### Calculated mean nearest-neighbour distance and formation energy of crystals of three elements

You'll find 14 crystals of three elements listed below together with their mean nearest-neighbour distance and formation energy, each calculated with r2SCAN+SOC using the unnamed plane-wave code.

| crystal | structure | mean nearest-neighbour distance (Å) | formation energy (eV/atom) |
|---|---|---|---|
| TiAl4Mo | Amm2 | 2.669 | -0.34 |
| In7Au4Pd | P-43m | 2.804 | -0.28 |
| TaAg2Pt2 | Cm | 2.739 | -0.24 |
| Nb4CN3 | Fmm2 | 2.225 | -1.09 |
| Ta5V3N8 | Amm2 | 2.141 | -1.24 |
| Zr2TaGe2 | P4/mbm | 2.657 | -0.79 |
| Al3Ga5N8 | P3m1 | 1.914 | -1.01 |
| AlWS4 | C2/m | 2.318 | -0.79 |
| Sc2AlSi2 | Immm | 2.576 | -0.74 |
| TaAl6W | P4/mmm | 2.703 | -0.24 |
| WMo3N4 | P-6m2 | 2.160 | -0.35 |
| LaIrGe | I4_1md | 2.674 | -0.93 |
| HfTi2C3 | Immm | 2.191 | -1.03 |
| AlCd2Cu5 | I4/mmm | 2.558 | -0.05 |

In7Au4Pd has the largest mean nearest-neighbour distance in the table, at 2.804 Å, and Al3Ga5N8 the smallest, at 1.914 Å. Broadly, the higher the formation energy, the larger the mean nearest-neighbour distance, though the rule is not strict. The trend breaks down for WMo3N4 and LaIrGe. Although WMo3N4 has the higher formation energy of the two (-0.35 eV/atom and -0.93 eV/atom), its mean nearest-neighbour distance is smaller than that of LaIrGe (2.160 Å and 2.674 Å). Likewise, AlCd2Cu5 has a formation energy of -0.05 eV/atom and TiAl4Mo one of -0.34 eV/atom, so the formation energy of AlCd2Cu5 is higher. Even so, the mean nearest-neighbour distance of AlCd2Cu5 (2.558 Å) is smaller than that of TiAl4Mo (2.669 Å).